The table below lists the ionisation energy and minimum direct gap of 7 films that contain lithium, all calculated with PBE in CP2K. The calculations start from structures that had already been relaxed with PBEsol.

```
crystal	crystal structure	film	ionisation energy (eV)	minimum direct gap (eV)
Li2BrCl(11-20)	P3m1	12.0 Å	7.37	5.25
LiTaO3(11-20)	R3c	7.7 Å	7.08	3.14
NaLiCl2(110)	P4/mmm	13.4 Å	6.76	5.44
NaLiAl2O4(010)	C2/m	4.3 Å	5.00	2.40
NaLiH4N2(010)	Fdd2	8.4 Å	3.90	2.36
BaLiTeF(100)	P4/nmm	6.7 Å	3.81	1.61
Li2ZrN2(10-11)	P-3m1	7.5 Å	3.44	1.35
```

There is a general tendency for the minimum direct gap to be larger in crystals whose ionisation energy is higher. Li2BrCl(11-20) and NaLiCl2(110) go against this: Li2BrCl(11-20) has the higher ionisation energy of the two (7.37 eV against 6.76 eV), yet its minimum direct gap is smaller (5.25 eV against 5.44 eV). Of all the crystals in the table, NaLiCl2(110) shows the largest minimum direct gap (5.44 eV) and Li2ZrN2(10-11) the smallest (1.35 eV).